**Record of longitudinal speed of sound and Debye temperature for crystals that contain beryllium**

Runs in MACE 0.3.16 with MACE-MPA-0 gave the longitudinal speed of sound and Debye temperature of the 9 crystals that contain beryllium listed in the table.

```
crystal          structure  longitudinal speed of sound (km/s)  elastic Debye temperature (K)
ZnBeSn2As4           I-42m                                4.43                            268
Na2BeSiO4               Pc                                7.65                            655
ZnBe3Cd2Te3Se3        P31m                                4.20                            257
BeHg2SeS2             P3m1                                3.27                            171
Be2AlGa3O8              Pm                                7.36                            555
BeAlGaO4            P2_1/m                                7.89                            604
BePbN2               I-42d                                5.44                            420
Zn2BeHgS4             P3m1                                4.70                            297
BeSnTeC         I2_12_12_1                                3.92                            232
```

In most cases, a crystal with a higher Debye temperature also showed a higher longitudinal speed of sound. Na2BeSiO4 and BeAlGaO4 were one exception. Although Na2BeSiO4 had the higher Debye temperature (655 K, against 604 K for BeAlGaO4), its longitudinal speed of sound of 7.65 km/s was lower than the 7.89 km/s of BeAlGaO4. Of the crystals in the table, Na2BeSiO4 had the highest Debye temperature (655 K) and BeHg2SeS2 the lowest Debye temperature (171 K). The mean Debye temperature was 605 K among the 3 crystals that contain oxygen and 274 K among the rest.